Films with (100) faces: mean nearest-neighbour distance and surface energy

Using SevenNet with SevenNet-l3i5, we calculated the mean nearest-neighbour distance and surface energy of 8 films with (100) faces. The results are tabulated here.

| crystal | crystal structure | film | mean nearest-neighbour distance (Å) | surface energy (J/m²) |
|---|---|---|---|---|
| ZnPbPF(100) | P4/nmm | 4.0 Å | 2.32 | 0.269 |
| Pb5Se4S(100) | Immm | 6.5 Å | 2.96 | 0.493 |
| NbNO(100) | I4_1md | 5.9 Å | 1.96 | 0.716 |
| TiVO4(100) | P-42_1m | 6.8 Å | 1.85 | 0.743 |
| Sc2Ni2Sn(100) | P4/mbm | 10.7 Å | 2.58 | 1.239 |
| MoO2(100) | P4_2/mnm | 11.7 Å | 2.00 | 1.410 |
| Co2PtIr(100) | I-4m2 | 3.7 Å | 2.34 | 1.651 |
| TaAl2Ni(100) | I-4m2 | 5.6 Å | 2.62 | 1.888 |

The highest surface energy in the table belongs to TaAl2Ni(100) (1.888 J/m²), the lowest to ZnPbPF(100) (0.269 J/m²). Across these crystals, surface energy does not follow mean nearest-neighbour distance in any evident way. The mean nearest-neighbour distance barely separates Sc2Ni2Sn(100) (2.58 Å) from TaAl2Ni(100) (2.62 Å), whereas the surface energy does (1.239 J/m² versus 1.888 J/m²).